# Calculated density, elastic constant C44, bulk modulus and shear modulus of crystals of space group Pm-3m

All entries in the table come from PBEsol calculations in Quantum ESPRESSO 7.5 and give the density, elastic constant C44, bulk modulus and shear modulus of 11 crystals of space group Pm-3m.

```
crystal,density (g/cm³),C44 (GPa),bulk modulus (GPa),shear modulus (GPa)
Mg3GaP,2.5,14,45,20
Hf3CuN4,12.4,129,274,153
La3InC,6.5,35,61,37
Zr4C3N,6.9,168,246,184
Ca3GeSe4,4.3,24,54,34
YRh3C,9.7,84,222,89
NbSe,6.9,21,135,52
Sr3BiN,5.8,39,48,40
Sr3NCl3,3.5,21,47,29
Ca3SiN,2.5,45,62,42
Sr3AsBr3,4.1,13,33,20
```

Across the table, a higher bulk modulus and a higher density generally occur together. Exceptions exist. One is Ca3SiN, whose bulk modulus of 62 GPa is higher than the 48 GPa of Sr3BiN, while its density of 2.5 g/cm³ is lower than the 5.8 g/cm³ of Sr3BiN.